We calculated the density and transverse speed of sound of 9 crystals that contain tungsten with r2SCAN, using the unnamed plane-wave code. The results are listed below.

<table>
<tr><th>crystal</th><th>structure</th><th>density (g/cm³)</th><th>transverse speed of sound (km/s)</th></tr>
<tr><td>CuIrW2</td><td>Pmm2</td><td>18.023</td><td>2.46</td></tr>
<tr><td>NbW4Mo</td><td>C2/m</td><td>15.845</td><td>2.98</td></tr>
<tr><td>W5Mo3</td><td>R32</td><td>15.615</td><td>2.84</td></tr>
<tr><td>Co4W</td><td>I4/m</td><td>12.053</td><td>2.95</td></tr>
<tr><td>VWN2</td><td>Imm2</td><td>11.649</td><td>4.61</td></tr>
<tr><td>WMoSiGe3</td><td>Cm</td><td>9.945</td><td>4.09</td></tr>
<tr><td>ZrVWC2</td><td>R3m</td><td>9.505</td><td>3.88</td></tr>
<tr><td>TaAl10W</td><td>P312</td><td>5.666</td><td>4.20</td></tr>
<tr><td>K2WCl6</td><td>Fm-3m</td><td>3.352</td><td>1.58</td></tr>
</table>

Sorting the rows by density leaves the transverse speed of sound without any recognisable pattern.